## Density and volume per atom for crystals of space group P3m1

For 9 crystals of space group P3m1, the table gives the density and volume per atom, as calculated with PBE in VASP 6.6.1. The mean atomic mass follows directly from the formula and was not calculated.

```
crystal,mean atomic mass (u),density (g/cm³),volume per atom (Å³)
Hg2BiBr,172.52,8.247,34.74
HfWSi,130.14,12.043,17.94
Ti3Ta3Al2C4,65.70,8.396,12.99
Zr2CN,52.12,6.856,12.62
Zr5NbC3N3,52.26,7.036,12.33
Al2Ga3In3Sb8,98.85,5.056,32.47
Ni2CuSn,74.91,9.214,13.50
AlCoNi,48.20,6.787,11.79
ZrSi4Ge2C3,38.49,4.426,14.44
```

Range of the volume per atom: from 11.79 Å³ for AlCoNi to 34.74 Å³ for Hg2BiBr. Mean atomic mass and volume per atom mostly rise together: a higher mean atomic mass usually means a larger volume per atom.

Counterexample: Zr5NbC3N3 and ZrSi4Ge2C3. Mean atomic mass: 52.26 u and 38.49 u. Volume per atom: 12.33 Å³ and 14.44 Å³. So Zr5NbC3N3 has the higher mean atomic mass and yet the smaller volume per atom. Mean volume per atom: 13.09 Å³ for the 4 crystals that contain carbon, 22.09 Å³ for the rest.